For 7 crystals of space group P2_1/c, the density, band gap and volume per atom given here come from PBE+D3(BJ) calculations run in VASP. Mean atomic masses are taken from the formulas, not from the calculations. Calculations with PBE+D3(BJ) usually underestimate band gaps compared with measurement.

| crystal | mean atomic mass (u) | density (g/cm³) | band gap (eV) | volume per atom (Å³) |
|---|---|---|---|---|
| S3Cl2 | 33 | 2.351 | 1.74 | 23.605 |
| SiSe2 | 62 | 4.003 | 1.99 | 25.724 |
| InH3O3 | 24 | 4.115 | 3.01 | 9.559 |
| AgP2 | 57 | 5.159 | 0.56 | 18.219 |
| CuAgF4 | 41 | 5.230 | 0.00 | 13.093 |
| Sn5O6 | 63 | 5.961 | 1.55 | 17.463 |
| ZrSe2 | 83 | 6.131 | 0.30 | 22.495 |

Where the band gap is larger, the density is mostly lower. InH3O3 and S3Cl2 go against this tendency: InH3O3 has the larger band gap (3.01 eV against 1.74 eV), yet its density is higher (4.115 g/cm³ against 2.351 g/cm³). Among these crystals, the largest band gap belongs to InH3O3 and the smallest band gap to CuAgF4.